**Distance to the site's neighbours and substitution energy of aluminium-doped crystals that contain tellurium**

Below are the distance to the site's neighbours and substitution energy of 16 aluminium-doped crystals that contain tellurium. They were calculated with PBEsol. The program was VASP 6.6.1.

```
crystal      crystal structure                             defect  mean distance to neighbours (Å)  substitution energy (eV)
Mg3TeSeS                  P3m1         Al-doped, cell of 24 atoms                           2.4305                     2.134
Zn4BeTe4Se                 R3m         Al-doped, cell of 30 atoms                           2.6485                     1.314
Zn6TeSeS4                   R3         Al-doped, cell of 24 atoms                           2.3865                     1.012
Mg2Cd3Te5                  R3m         Al-doped, cell of 30 atoms                           2.7040                     1.001
CdTe               zinc blende         Al-doped, cell of 32 atoms                           2.6727                     0.938
ZnCdTe2                   P3m1         Al-doped, cell of 32 atoms                           2.6682                     0.893
Zn2TeS                     R3m         Al-doped, cell of 28 atoms                           2.4417                     0.715
Zn3Hg2Te3S2                R3m         Al-doped, cell of 30 atoms                           2.6311                     0.674
Cd4Te3Se                   R3m         Al-doped, cell of 32 atoms                           2.5596                     0.544
Zn3Cd3TeS5                P3m1         Al-doped, cell of 36 atoms                           2.3350                     0.533
SnSb2Te4                     –  Al-doped, sheet, cell of 28 atoms                           2.9270                     0.447
Cd4TeSe3                  P3m1         Al-doped, cell of 32 atoms                           2.5869                     0.308
GaAgTe2                  I-42d         Al-doped, cell of 32 atoms                           2.6344                    -0.269
Ge2Sb2Te5                   Cm         Al-doped, cell of 36 atoms                           2.8668                    -0.410
Hg2TeSe                   P3m1         Al-doped, cell of 36 atoms                           2.5152                    -0.636
Cu2HgSiTe4               I-42m         Al-doped, cell of 32 atoms                           2.6189                    -0.821
```

The highest substitution energy belongs to Al-doped Mg3TeSeS. The lowest substitution energy belongs to Al-doped Cu2HgSiTe4. Knowing the distance to the site's neighbours of a crystal here says little about its substitution energy.

Compare Al-doped Mg3TeSeS with Al-doped Zn2TeS. Their distance to the site's neighbours is close, at 2.4305 Å and 2.4417 Å. Their substitution energy is clearly different, at 2.134 eV and 0.715 eV. Consider the 3 crystals that contain mercury. Their substitution energy has a mean of -0.261 eV. The other crystals have a mean substitution energy of 0.705 eV.